For 10 crystals of space group P4/mmm, the density, refractive index and birefringence were calculated with PBEsol using Quantum ESPRESSO 7.5, and the results are collected in the table below.

| crystal | density (g/cm³) | long-wavelength refractive index | birefringence, extraordinary less ordinary index |
|---|---|---|---|
| BaYSe2F | 5.073 | 2.420 | −0.3945 |
| Rb4HCl3 | 2.778 | 1.582 | −0.0063 |
| CsKF2 | 3.782 | 1.495 | −0.0033 |
| BaSr2Ti3O9 | 5.533 | 2.543 | −0.0004 |
| BaSrTi2O6 | 5.674 | 2.555 | 0.0039 |
| KLaTi2O6 | 5.215 | 2.533 | 0.0045 |
| Na2CaOF2 | 2.365 | 1.520 | 0.0537 |
| CsN3 | 3.302 | 1.647 | 0.4007 |
| RbN3 | 2.762 | 1.593 | 0.4116 |
| KN3 | 1.976 | 1.575 | 0.4223 |

- At the top of the range for refractive index is BaSrTi2O6, with 2.555. At the bottom is CsKF2, with 1.495.
- As the density becomes higher, the refractive index mostly becomes higher too, with some exceptions.
- The trend does not hold everywhere. Compare CsKF2 and RbN3, with a density of 3.782 g/cm³ and 2.762 g/cm³ respectively. Although CsKF2 has the higher density, its refractive index of 1.495 is lower than the 1.593 found for RbN3.
- The series KN3 1.575, RbN3 1.593, CsN3 1.647 differs in one element only, taken successively down its group. Along it, the refractive index rises each time.
- Averaged over the 3 crystals that contain titanium, the refractive index is 2.544. The remaining crystals average 1.690.